For 11 crystals that contain aluminium, we calculated the minimum direct gaps with PBEsol, using VASP 6.6.1, and collect the results here. All crystal structures used here come from an earlier relaxation with r2SCAN. Mean atomic masses come from the chemical formulas, not from the calculations.

| crystal | structure | minimum direct gap (eV) | mean atomic mass (u) |
|---|---|---|---|
| Al3InSb2P2 | R3m | 0.42 | 62.65 |
| Y2ScAlO6 | P-6m2 | 3.10 | 34.57 |
| Al2GaInN4 | I-4 | 2.06 | 36.82 |
| Y2Sc3Al2InN8 | Pmm2 | 0.61 | 37.09 |
| Al6SbAs3P2 | Cm | 1.37 | 47.53 |
| Al2GaAs3 | Imm2 | 1.37 | 58.08 |
| CaHfAl2O6 | P4/mmm | 2.83 | 36.85 |
| Al2PN | P-4m2 | 1.65 | 24.74 |
| Y2AlN3 | C2/m | 0.53 | 41.14 |
| SrHfAl2O6 | P4/mmm | 2.71 | 41.61 |
| AlBN2 | Pmc2_1 | 4.59 | 16.45 |

The largest minimum direct gap in the table belongs to AlBN2 (4.59 eV), the smallest to Al3InSb2P2 (0.42 eV). As the mean atomic mass rises, the minimum direct gap mostly drops, though not in every case. Despite a mean atomic mass of 36.85 u, higher than the 24.74 u of Al2PN, CaHfAl2O6 has a minimum direct gap of 2.83 eV, which is larger than the 1.65 eV of Al2PN. For the 3 crystals that contain oxygen, the mean minimum direct gap is 2.88 eV, compared with 1.57 eV for all other entries. The mean atomic mass of Y2AlN3 is 41.14 u and that of SrHfAl2O6 is 41.61 u, nearly equal, but the minimum direct gaps differ clearly, 0.53 eV versus 2.71 eV.